The table below lists 9 point defects in crystals that contain copper. For each crystal it gives the defect formation energy and outward shift of the neighbours. All values were calculated with PBEsol in VASP 6.6.1.

| crystal | crystal structure | defect | defect formation energy (eV) | mean outward shift of neighbours (Å) |
|---|---|---|---|---|
| GaIn3Cu4O8 | P-3m1 | In vacancy (site 2 of 2), cell of 47 atoms | 6.074 | 0.2 |
| GaInCu2O4 | P-3m1 | Ga vacancy, cell of 31 atoms | 6.469 | 0.2 |
| Na2TiCuS4 | P-6m2 | Cu vacancy, cell of 31 atoms | 0.702 | 0.2 |
| MgCuSi | P-62m | Mg-on-Si antisite (next to 3 Cu and 6 Mg), cell of 27 atoms | 0.949 | 0.1 |
| Al2CuSiN4 | P-6m2 | Al-on-Si antisite, cell of 32 atoms | −0.067 | 0.1 |
| CuAgRu | I4mm | Cu-on-Ru antisite, cell of 27 atoms | −0.855 | 0.0 |
| Mg3Cu8Pd | P-4m2 | Cu vacancy (12-fold site), cell of 23 atoms | 1.126 | 0.0 |
| ScCuSi | P-62m | Cu-on-Sc antisite, cell of 27 atoms | 2.644 | 0.0 |
| BaCu2Se2 | I4/mmm | Se vacancy, cell of 24 atoms | 2.615 | −0.3 |

The outward shift of the neighbours and the defect formation energy do not follow each other in any clear way. Knowing one does not tell you the other in this table.

We treat only neutral defects. The defect energies are given for exchange of atoms with the pure elements.